### Crystals that contain carbon, formation energy and net spin moment per atom outside the frozen 4f shells

The table lists the formation energy and net spin moment per atom outside the frozen 4f shells of 8 crystals that contain carbon, calculated with PBE in VASP 6.6.1. The mean atomic mass is not a calculated result. It follows from the formula.

```
crystal       structure  formation energy (eV/atom)  net moment per atom, without frozen 4f (μB)  mean atomic mass (u)
NdTbNi2C8        I4/mmm                       0.810                                        0.000                    43
DyMnC4             Pbam                       0.479                                        0.000                    44
Sm2Fe5Co12C        C2/m                      -0.058                                        1.363                    65
Ho3Mn11C4          Cmmm                      -0.068                                        0.000                    64
Er2Fe17C3          R-3m                      -0.091                                        1.550                    60
Tb2YCo13C2       P6/mmm                      -0.141                                        0.698                    66
SmCo2C2            Fddd                      -0.147                                        0.000                    58
Tb2Ho6Fe5C12       C2/m                      -0.213                                        0.232                    69
```

Highest value of formation energy: NdTbNi2C8, 0.810 eV/atom. Lowest value: Tb2Ho6Fe5C12, -0.213 eV/atom. The mean atomic mass tends to fall as the formation energy rises. Sm2Fe5Co12C and SmCo2C2 run against this tendency. Sm2Fe5Co12C has the higher formation energy, -0.058 eV/atom against -0.147 eV/atom, but its mean atomic mass, 65 u, is higher than the 58 u of SmCo2C2.